## Point defects in crystals that contain titanium and their computed maximum shift of a host atom and outward shift of the neighbours

Here is what I got for 11 point defects in crystals that contain titanium. The table lists their maximum shift of a host atom and outward shift of the neighbours, all calculated with PET-MAD-S 1.6 in UPET.

```
crystal	crystal structure	defect	max. shift of a host atom (Å)	mean outward shift of neighbours (Å)
HfTi	Cm	Hf vacancy (site 3 of 3), cell of 35 atoms	0.15	-0.028
ZrTiO4	Pc	O vacancy (site 1 of 4), cell of 23 atoms	0.15	-0.008
Ti2NbN3	Immm	N vacancy (site 1 of 2), cell of 29 atoms	0.05	0.002
TiN	rock salt	N vacancy, cell of 31 atoms	0.03	0.034
Hf2TiAlC4	Pmmm	Hf-on-Ti antisite, cell of 32 atoms	0.05	0.052
Ti3Ir	Pm-3n	Ti-on-Ir antisite, cell of 32 atoms	0.05	0.054
Ti6SiGe2	P-62m	Ti-on-Ge antisite, cell of 54 atoms	0.19	0.059
ZrTiNbN3	I4mm	Nb-on-Ti antisite, −1% biaxial strain in the (001) plane, cell of 30 atoms	0.16	0.060
Ti3WC4	R-3m	C vacancy (next to 6 Ti), cell of 31 atoms	0.12	0.099
TiC	rock salt	C vacancy, cell of 31 atoms	0.12	0.117
Zr3TiN4	P4/mmm	Ti vacancy, +0.75% biaxial strain in the (001) plane, cell of 31 atoms	0.14	0.136
```

Of all the entries, the Ti vacancy in Zr3TiN4 comes out with the largest outward shift of the neighbours (0.136 Å), while the smallest outward shift of the neighbours belongs to the Hf vacancy in HfTi (-0.028 Å). The outward shift of the neighbours tells you little about the maximum shift of a host atom in this table. I don't see a consistent pattern. Taking only the 3 crystals that contain carbon, the average outward shift of the neighbours is 0.089 Å. The remaining crystals average 0.039 Å.